### Crystals that contain aluminium: volume per atom and electronic permittivity

We ran PBEsol calculations in the unnamed plane-wave code for 16 crystals that contain aluminium, and the table gives their volume per atom and electronic permittivity.

```
crystal,volume per atom (Å³),electronic relative permittivity
LiAlO2 (R3m),10.1,3.12
MgAl2O4 (R3m),9.5,3.18
Al2O3 (R-3c),8.6,3.28
Mg2AlGa3O8 (Cm),10.1,3.72
ZnAlGaO4 (R3m),10.3,4.00
ScAlGa2O6 (C2/m),10.1,4.47
AlN (wurtzite),10.5,4.57
LaAlO3 (R-3c),10.8,4.78
La2ScAlO6 (C2/m),11.9,4.99
AlN (rock salt),8.3,5.17
AlAgO2 (P6_3/mmc),11.0,6.03
Sc2AlGaN4 (I-4),12.5,6.24
AlAgS2 (P6_3/mmc),19.3,7.32
Al4C3 (R-3m),11.5,8.09
AlP (zinc blende),20.5,8.30
Al3InAs4 (P-43m),24.0,10.56
```

The volume per atom ranges from 8.3 Å³ for AlN (rock salt) up to 24.0 Å³ for Al3InAs4. Crystals with a larger volume per atom mostly have a higher electronic permittivity as well. The tendency does not hold for ZnAlGaO4 and AlN (rock salt). The volume per atom of ZnAlGaO4 is larger, at 10.3 Å³ against 8.3 Å³, but its electronic permittivity is lower: 4.00 against 5.17. Of the crystals in the table, 9 contain oxygen. Their mean volume per atom is 10.3 Å³, and that of the others is 15.2 Å³.